### Calculated shear modulus, formation energy, Debye temperature and longitudinal speed of sound of crystals of space group I4/mmm

We calculate the shear modulus, formation energy, Debye temperature and longitudinal speed of sound of 13 crystals of space group I4/mmm with r2SCAN, using the unnamed code, and collect the values in the table below.

```json
[
  {"crystal": "CoGe2", "shear modulus (GPa)": 36.06, "formation energy (eV/atom)": 0.3740, "elastic Debye temperature (K)": 294, "longitudinal speed of sound (km/s)": 4.71},
  {"crystal": "Cr2Ga", "shear modulus (GPa)": 111.54, "formation energy (eV/atom)": 0.1271, "elastic Debye temperature (K)": 542, "longitudinal speed of sound (km/s)": 6.75},
  {"crystal": "CuAgSn", "shear modulus (GPa)": 17.29, "formation energy (eV/atom)": 0.0964, "elastic Debye temperature (K)": 180, "longitudinal speed of sound (km/s)": 3.39},
  {"crystal": "LiPt8", "shear modulus (GPa)": 93.31, "formation energy (eV/atom)": -0.2006, "elastic Debye temperature (K)": 297, "longitudinal speed of sound (km/s)": 4.33},
  {"crystal": "NbGe2", "shear modulus (GPa)": 124.64, "formation energy (eV/atom)": -0.2458, "elastic Debye temperature (K)": 507, "longitudinal speed of sound (km/s)": 6.26},
  {"crystal": "Y2Al5In", "shear modulus (GPa)": 66.24, "formation energy (eV/atom)": -0.4339, "elastic Debye temperature (K)": 466, "longitudinal speed of sound (km/s)": 6.11},
  {"crystal": "Al4Co2AgRu", "shear modulus (GPa)": 101.72, "formation energy (eV/atom)": -0.4379, "elastic Debye temperature (K)": 538, "longitudinal speed of sound (km/s)": 6.70},
  {"crystal": "NbAl5Ni2", "shear modulus (GPa)": 97.26, "formation energy (eV/atom)": -0.5615, "elastic Debye temperature (K)": 595, "longitudinal speed of sound (km/s)": 7.32},
  {"crystal": "Ta3NbC4", "shear modulus (GPa)": 231.69, "formation energy (eV/atom)": -0.7299, "elastic Debye temperature (K)": 629, "longitudinal speed of sound (km/s)": 7.10},
  {"crystal": "Ti2NbCN2", "shear modulus (GPa)": 204.50, "formation energy (eV/atom)": -1.4832, "elastic Debye temperature (K)": 871, "longitudinal speed of sound (km/s)": 9.56},
  {"crystal": "Zr2HfN3", "shear modulus (GPa)": 158.31, "formation energy (eV/atom)": -1.9274, "elastic Debye temperature (K)": 595, "longitudinal speed of sound (km/s)": 7.14},
  {"crystal": "Zr3HfN4", "shear modulus (GPa)": 160.98, "formation energy (eV/atom)": -1.9303, "elastic Debye temperature (K)": 617, "longitudinal speed of sound (km/s)": 7.39},
  {"crystal": "Ba2Fe2Se2OF2", "shear modulus (GPa)": 35.92, "formation energy (eV/atom)": -2.3024, "elastic Debye temperature (K)": 310, "longitudinal speed of sound (km/s)": 4.54}
]
```

The Debye temperature is highest for Ti2NbCN2, at 871 K, and lowest for CuAgSn, at 180 K. Where the longitudinal speed of sound is higher, the Debye temperature is mostly higher too.

An exception is NbAl5Ni2: its longitudinal speed of sound of 7.32 km/s is higher than that of Ta3NbC4 (7.10 km/s), while its Debye temperature of 595 K is lower than that of Ta3NbC4 (629 K). The mean Debye temperature is 694 K among the 3 crystals that contain nitrogen and 436 K among the others.